## Minimum direct gap, effective hole mass and effective electron mass of crystals that contain tellurium

Here we have 11 crystals that contain tellurium, and for each one the minimum direct gap, effective hole mass and effective electron mass were calculated with PBEsol, using VASP.

| crystal | minimum direct gap (eV) | hole mass (mₑ) | electron mass (mₑ) |
|---|---|---|---|
| MgTeH2O5 (C2/c) | 2.4 | 2.7 | 0.507 |
| Sc2Pb2Te5 (Cm) | 0.9 | 0.3 | 0.683 |
| LiAlTe2 (R3m) | 0.4 | 0.5 | 0.138 |
| Ga2Te5 (I4/m) | 0.7 | 0.3 | 0.154 |
| Zn6Te3Se2S (Pm) | 0.9 | 0.2 | 0.098 |
| MgZnCd3Te5 (Cm) | 1.0 | 0.2 | 0.086 |
| LiBiTe2 (R3m) | 1.2 | 0.3 | 0.324 |
| Cd2TeSe (P-4m2) | 0.4 | 0.1 | 0.046 |
| Zn5SnTe6 (P3m1) | 0.9 | 0.3 | 0.622 |
| Zn3BeTe4 (R3m) | 1.6 | 0.2 | 0.113 |
| MgCd2HgTe4 (Pm) | 0.6 | 0.2 | 0.060 |

Sc2Pb2Te5 comes out with the largest effective electron mass in the table, 0.683 mₑ, while Cd2TeSe has the smallest, 0.046 mₑ. The effective electron mass and the effective hole mass go the same way on the whole, in that the larger the one, the larger the other, as a rule rather than without fail.

An exception is Sc2Pb2Te5: its effective electron mass is larger than that of LiAlTe2 (0.683 mₑ against 0.138 mₑ), yet its effective hole mass is smaller (0.3 mₑ against 0.5 mₑ). The 3 crystals that contain cadmium have a mean effective electron mass of 0.064 mₑ, while the others average 0.330 mₑ.